Computed band gap, electron affinity and ionisation energy for films that contain germanium

This entry records the band gap, electron affinity and ionisation energy of 6 films that contain germanium. The values came from PBE calculations run in GPAW.

```
crystal	crystal structure	film	band gap (eV)	electron affinity (eV)	ionisation energy (eV)
GeO2(001)	rutile	7.3 Å	0.417	6.612	7.03
GeSn(11-20)	R-3m	6.6 Å, H-capped	0.757	3.962	4.72
Si4Ge(100)	C2/m	16.9 Å, H-capped	0.899	3.764	4.66
SiGe(010)	Amm2	9.9 Å, H-capped	1.007	3.474	4.48
MgGeN2(010)	Pna2_1	6.7 Å	1.971	3.459	5.43
SiGe2Sn(11-20)	P3m1	6.2 Å, H-capped	1.738	3.295	5.03
```

At the top of the range for band gap stood MgGeN2(010) with 1.971 eV, and at the bottom stood GeO2(001) with 0.417 eV. The table showed a tendency for the electron affinity to be smaller in crystals whose band gap was larger. MgGeN2(010) and SiGe2Sn(11-20) were one exception. Although MgGeN2(010) had the larger band gap (1.971 eV, against 1.738 eV for SiGe2Sn(11-20)), its electron affinity of 3.459 eV was larger than the 3.295 eV of SiGe2Sn(11-20).